**A table of gap between filled and empty levels, outward shift of the neighbours and maximum shift of a host atom for sulfur vacancies**

We worked through 12 sulfur vacancies in VASP, computing the gap between filled and empty levels, outward shift of the neighbours and maximum shift of a host atom of each with PBE+D3(BJ), and the results went into the table below.

| crystal | crystal structure | defect | gap between filled and empty levels (eV) | mean outward shift of neighbours (Å) | max. shift of a host atom (Å) |
|---|---|---|---|---|---|
| W2TeS3 | P3m1 | S vacancy (site 2 of 3), cell of 23 atoms | 0.457 | −0.072 | 0.09 |
| WMo3Se5S3 | P3m1 | S vacancy (site 1 of 3), cell of 35 atoms | 0.112 | 0.007 | 0.09 |
| Al2SeS | P-6m2 | S vacancy, +1.5% biaxial strain in the (0001) plane, cell of 31 atoms | 0.665 | −0.146 | 0.15 |
| W2Se3S | C2/m | S vacancy, cell of 23 atoms | 0.564 | −0.057 | 0.11 |
| HfS2 | CdI2 type | S vacancy, +3% biaxial strain in the (0001) plane, cell of 26 atoms | 0.000 | 0.343 | 0.34 |
| WMo3Se2S6 | P3m1 | S vacancy (site 5 of 6), cell of 35 atoms | 0.000 | 0.002 | 0.07 |
| W4SeS7 | Cm | S vacancy (site 3 of 7), cell of 23 atoms | 0.370 | −0.042 | 0.05 |
| WMoS4 | P-6m2 | S vacancy (next to 3 Mo), +2% biaxial strain in the (0001) plane, cell of 23 atoms | 0.000 | −0.018 | 0.04 |
| MoSeS | P-6m2 | S vacancy, cell of 23 atoms | 0.053 | −0.020 | 0.05 |
| InS | R3m | S vacancy (site 1 of 2), cell of 27 atoms | 0.911 | −0.280 | 0.31 |
| Mo4SeS7 | Pm | S vacancy (site 5 of 7), cell of 23 atoms | 0.188 | −0.025 | 0.04 |
| WMoSeS3 | P3m1 | S vacancy (site 4 of 6), cell of 35 atoms | 0.179 | −0.004 | 0.07 |

When we lined up gap between filled and empty levels against outward shift of the neighbours, the crystals with a larger gap between filled and empty levels mostly had a smaller outward shift of the neighbours, though not in every case. An exception we marked was the S vacancy in WMo3Se5S3. Its gap between filled and empty levels of 0.112 eV was larger than the 0.000 eV of the S vacancy in WMoS4, but its outward shift of the neighbours of 0.007 Å came out larger than the −0.018 Å of the S vacancy in WMoS4. Averaged over the 6 crystals that contain molybdenum, the gap between filled and empty levels came to 0.089 eV, and over the rest to 0.494 eV.